Computed densities for crystals of space group Pm-3m

Using VASP, the densities of 14 crystals of space group Pm-3m were calculated with LDA. The results are tabulated below. The mean atomic mass is not a calculated result. It follows directly from the chemical formula.

<table>
<tr><th>crystal</th><th>mean atomic mass (u)</th><th>density (g/cm³)</th></tr>
<tr><td>Fe4C</td><td>47.1</td><td>8.1</td></tr>
<tr><td>ZrV3N4</td><td>37.5</td><td>6.7</td></tr>
<tr><td>Ba3SnO</td><td>109.3</td><td>6.0</td></tr>
<tr><td>K3ClO</td><td>33.7</td><td>2.2</td></tr>
<tr><td>Na3ClO</td><td>24.1</td><td>2.4</td></tr>
<tr><td>Mn3RhN</td><td>56.3</td><td>9.4</td></tr>
<tr><td>Ta4P3C</td><td>103.6</td><td>11.9</td></tr>
<tr><td>Ta3MoC4</td><td>85.9</td><td>13.4</td></tr>
<tr><td>KLi3F4</td><td>17.0</td><td>2.4</td></tr>
<tr><td>Li3ClO</td><td>14.5</td><td>2.2</td></tr>
<tr><td>Sc3InN</td><td>52.7</td><td>5.2</td></tr>
<tr><td>Al8NiAg7</td><td>64.4</td><td>7.1</td></tr>
<tr><td>Fe3NiC</td><td>47.6</td><td>8.0</td></tr>
<tr><td>Al4As3N</td><td>43.3</td><td>4.6</td></tr>
</table>

The mean density is 10.3 g/cm³ for the 4 crystals that contain carbon and 4.8 g/cm³ for all others. Crystals with a higher density mostly have a higher mean atomic mass as well. One exception is given by Fe4C and Ba3SnO, with values of density of 8.1 g/cm³ and 6.0 g/cm³ and values of mean atomic mass of 47.1 u and 109.3 u. Here the crystal with the higher density, Fe4C, has the lower mean atomic mass. The heavier atoms of Ba3SnO are outweighed by the room they take up, with a volume per atom of 30.30 Å³ against 9.69 Å³ for Fe4C. As density is mean atomic mass over volume per atom, Ba3SnO is the less dense of the two. Against the tendency as well, a mean atomic mass of 37.5 u is computed for ZrV3N4, which is lower than the 52.7 u of Sc3InN, although the density of ZrV3N4 (6.7 g/cm³) is higher than that of Sc3InN (5.2 g/cm³). Sc3InN is less dense than ZrV3N4 although its atoms are heavier. This is explained by the room they take up: the volume per atom is 16.74 Å³ for Sc3InN against 9.30 Å³ for ZrV3N4. Since density is mean atomic mass divided by volume per atom, the larger volume outweighs the heavier atoms.